# Point defects in crystals that contain magnesium: maximum gap near the Fermi level and maximum atomic spin moment

The data set covers 14 point defects in crystals that contain magnesium. Their maximum gap near the Fermi level and maximum atomic spin moment are computed values, from SCAN calculations run in VASP 6.6.1. Structures were taken as relaxed with PBEsol prior to the calculations reported here.

\begin{tabular}{lrrrr}
\hline
crystal & crystal structure & defect & max. gap near the Fermi level (eV) & max. spin moment of an atom (μB) \\
\hline
MgAlInO4 & Imma & Zn-doped, cell of 28 atoms & 2.843 & 0.13 \\
MgTiO3 & R-3 & Al-doped, cell of 40 atoms & 3.878 & 0.15 \\
MgZnGe2O6 & R3 & Mg vacancy, cell of 39 atoms & 3.520 & 0.17 \\
Mg2SiSnN4 & I-4 & Mg-on-Sn antisite, cell of 32 atoms & 2.338 & 0.26 \\
Mg3TeSeS & P3m1 & Sb-doped, cell of 24 atoms & 0.285 & 0.26 \\
MgCdS2 & R3m & As-doped, cell of 28 atoms & 1.484 & 0.29 \\
MgZnSe2 & P3m1 & Zn vacancy (site 1 of 3), cell of 35 atoms & 1.793 & 0.30 \\
Mg3ZnO4 & Pmm2 & N-doped, cell of 32 atoms & 1.947 & 0.32 \\
Mg2ZnO3 & I4/mmm & 6.67\% N, +0.75\% biaxial strain in the (001) plane & 2.582 & 0.32 \\
Mg3B2O6 & Pnnm & 25\% Hg & 2.087 & 0.33 \\
Mg2ZnCdO4 & Pm & Mg vacancy (site 2 of 2), +0.8\% biaxial strain in the (001) plane, cell of 31 atoms & 1.888 & 0.38 \\
MgZnO2 & I-42d & Mg vacancy, +0.75\% biaxial strain in the (001) plane, cell of 31 atoms & 1.740 & 0.39 \\
MgO & rock salt & far pair of N dopants, cell of 32 atoms & 4.419 & 0.53 \\
MgTiB2O6 & R-3 & B vacancy, cell of 39 atoms & 2.366 & 0.61 \\
\hline
\end{tabular}

Sorting by maximum atomic spin moment does not bring the values of maximum gap near the Fermi level into any recognisable order. The largest maximum gap near the Fermi level in the table belongs to MgO (far pair of N dopants) (4.419 eV), and the smallest to Sb-doped Mg3TeSeS (0.285 eV).